**Results for crystals that contain chlorine: band gaps**

This table lists the band gaps of 9 crystals that contain chlorine, calculated with r2SCAN+D4 in VASP. The structures used here come from an earlier relaxation with PBE. The mean atomic mass column comes straight from the chemical formula, not from the calculations.

\begin{tabular}{lrrr}
\hline
crystal & structure & mean atomic mass (u) & band gap (eV) \\
\hline
Cu2Ag2BrCl3 & Pmm2 & 66 & 0.29 \\
Cs3K2Cl5 & P4/mmm & 65 & 5.65 \\
BaSrCl2F2 & Imma & 56 & 6.22 \\
Cs3Rb2Cl5 & P4/mmm & 75 & 5.67 \\
Ag2Hg2BrCl3 & Pmm2 & 100 & 0.00 \\
CsMgCl3 & P6\_3/mmc & 53 & 5.88 \\
Hg2BiCl & R3m & 161 & 0.00 \\
Cs3Na2Cl5 & P4/mmm & 62 & 5.12 \\
Cs3Ag2Cl5 & P4/mmm & 79 & 2.92 \\
\hline
\end{tabular}

There is a general tendency here: the band gap is mostly smaller where the mean atomic mass is higher. Cs3Rb2Cl5 and Cs3Na2Cl5 go against the trend. With 75 u against 62 u, Cs3Rb2Cl5 has the higher mean atomic mass, yet its band gap of 5.67 eV is larger than the 5.12 eV of Cs3Na2Cl5.

The series Cs3Na2Cl5 5.12 eV, Cs3K2Cl5 5.65 eV, Cs3Rb2Cl5 5.67 eV swaps one element for the next one down its group, and each time the band gap goes up. The 3 crystals that contain silver have a mean band gap of 1.07 eV, the others one of 4.76 eV. Although the mean atomic mass of Cu2Ag2BrCl3 (66 u) is close to that of Cs3K2Cl5 (65 u), the band gap is quite different: 0.29 eV for Cu2Ag2BrCl3 and 5.65 eV for Cs3K2Cl5. Some of these crystals exist only on paper, and calculations of this kind can't say whether all of them can be made.